The table below lists the density and transverse speed of sound of 19 crystals that contain molybdenum, calculated with r2SCAN in the unnamed plane-wave code. The mean atomic mass column is taken from the formula rather than from the calculations.

```
crystal     structure  density (g/cm³)  mean atomic mass (u)  transverse speed of sound (km/s)
MoC         NiAs type              8.6                    54                               5.1
MoB          I4_1/amd              8.6                    53                               5.0
WMo2O9           Cmmm              4.8                    43                               4.9
W2MoO9           Cmmm              5.6                    51                               4.6
MoP         NiAs type              7.3                    63                               4.6
Ta3Mo3C4N2         P2             11.7                    76                               4.4
VMoSiGe3           Cm              7.6                    65                               4.3
TiMoSi2Ge2       F222              6.6                    58                               4.1
WMoSiGe3         Amm2              9.9                    88                               4.1
VMoGe4           Cmme              8.2                    73                               4.0
MoAs        NiAs type              8.8                    85                               3.7
CoMo2          I4/mcm             10.0                    84                               3.5
NbMo3            P2/m              9.8                    95                               3.3
Mo2SbAs         P-6m2              9.0                    97                               3.3
TiMo2       CdI2 type              8.4                    80                               2.9
TaW2Mo           P4mm             16.4                   161                               2.8
NbMo             Cmmm              9.4                    94                               2.7
AgMo3            Cmmm             10.3                    99                               2.4
MoP2             Pa-3              4.8                    53                               1.4
```

Crystals with a higher transverse speed of sound generally have a lower mean atomic mass, although the trend is not without exceptions. For WMoSiGe3 and MoP2 the pattern is reversed: WMoSiGe3 has the higher transverse speed of sound (4.1 km/s vs 1.4 km/s) but the higher mean atomic mass (88 u vs 53 u). MoC tops the table for transverse speed of sound with 5.1 km/s, while MoP2 comes last with 1.4 km/s.